**Table of crystals that contain tantalum with their densities of states near the Fermi level**

Here are 9 crystals that contain tantalum with their densities of states near the Fermi level. The values come from LDA calculations run in Quantum ESPRESSO. Structural relaxation was done separately, with PBE, before any of these values were calculated. The mean atomic mass is taken from the formula, not from any of the calculations.

| crystal | structure | mean atomic mass (u) | DOS within 0.2 eV of the Fermi level (states/eV per atom) |
|---|---|---|---|
| Ta2S5 | Cmmm | 74.60 | 0.560 |
| TaNbPC | P-6m2 | 79.21 | 0.521 |
| TaVN2 | P3m1 | 64.98 | 0.457 |
| HfTa3C2N2 | P3m1 | 96.67 | 0.453 |
| Ta4GeC3 | P-43m | 104.06 | 0.374 |
| Ta2W3N5 | P-6m2 | 98.35 | 0.353 |
| Ti2Ta2NbC5 | R3m | 61.06 | 0.314 |
| Ta2WSi6 | C222 | 79.36 | 0.294 |
| Hf2TaC3 | Immm | 95.66 | 0.237 |

I don't see any clear relation between the mean atomic mass and the density of states near the Fermi level in this table. TaNbPC and Ta2WSi6 are practically tied on mean atomic mass (79.21 u vs. 79.36 u), while the density of states near the Fermi level differs clearly (0.521 states/eV per atom vs. 0.294 states/eV per atom).